Given: the degree of spin polarisation near the Fermi level and density of states near the Fermi level of 13 crystals that contain nitrogen, as calculated with PBEsol in FLEUR. The formula alone fixes the mean atomic mass, so it is not a result of the calculations.

| crystal | structure | mean atomic mass (u) | degree of spin polarisation (%) | DOS within 0.2 eV of the Fermi level (states/eV per atom) |
|---|---|---|---|---|
| TaNb2CrN4 | R-3m | 59.3 | 6.25 | 0.47 |
| TiN | WC type | 30.9 | 26.38 | 0.70 |
| CrWN2 | R-3m | 66.0 | 31.86 | 0.55 |
| Ta2CrN3 | P-62m | 76.0 | 60.70 | 0.31 |
| PrN | rock salt | 77.5 | 92.63 | 3.40 |
| Fe4N | P-43m | 47.5 | 59.74 | 1.19 |
| GdN | rock salt | 85.6 | 70.02 | 0.06 |
| Nd3InN | Pm-3m | 112.3 | 88.97 | 5.80 |
| Ti4Cr2CN | P-3m1 | 40.2 | 8.53 | 0.71 |
| Nb2CrN3 | I4/mmm | 46.6 | 9.35 | 0.50 |
| Cr4C3N | Pm-3m | 32.3 | 42.42 | 0.92 |
| Mn3GaN | Pm-3m | 49.7 | 28.20 | 0.66 |
| VW4N5 | I4/m | 85.6 | 54.77 | 0.54 |

Crystals with a higher degree of spin polarisation near the Fermi level mostly have a higher mean atomic mass. Compare Cr4C3N and TaNb2CrN4: Cr4C3N has the higher degree of spin polarisation near the Fermi level (42.42 %, 6.25 %), but the lower mean atomic mass (32.3 u, 59.3 u). The tendency fails for Fe4N and CrWN2 too. With 59.74 % against 31.86 %, the degree of spin polarisation near the Fermi level of Fe4N is higher, yet its mean atomic mass, 47.5 u, is lower than the 66.0 u found for CrWN2. For the 6 crystals that contain chromium, the mean degree of spin polarisation near the Fermi level is 26.52 %. For the rest it is 60.10 %.